# Calculated density of states near the Fermi level and volume per atom of crystals of space group I4/mmm

The table below lists the density of states near the Fermi level and volume per atom of 6 crystals of space group I4/mmm. All values were calculated with LDA using GPAW 26.7.0.

| crystal | DOS within 0.2 eV of the Fermi level (states/eV per atom) | volume per atom (Å³) |
|---|---|---|
| Re2W | 0.838 | 14.72 |
| NbNi3 | 0.396 | 11.54 |
| Al3Ru2 | 0.270 | 13.19 |
| Ta2S5 | 0.421 | 32.70 |
| NiCuSn | 0.397 | 13.91 |
| Zr2TaC3 | 0.238 | 11.79 |

In general, a larger volume per atom is accompanied by a higher density of states near the Fermi level, although the relation is not strict. Comparison of Al3Ru2 with NbNi3 shows a departure from this pattern. The volume per atom of Al3Ru2 is larger (13.19 Å³ compared with 11.54 Å³), whereas its density of states near the Fermi level is lower (0.270 states/eV per atom compared with 0.396 states/eV per atom). Among the crystals listed, Ta2S5 has the largest volume per atom, at 32.70 Å³, whereas the smallest volume per atom, 11.54 Å³, belongs to NbNi3.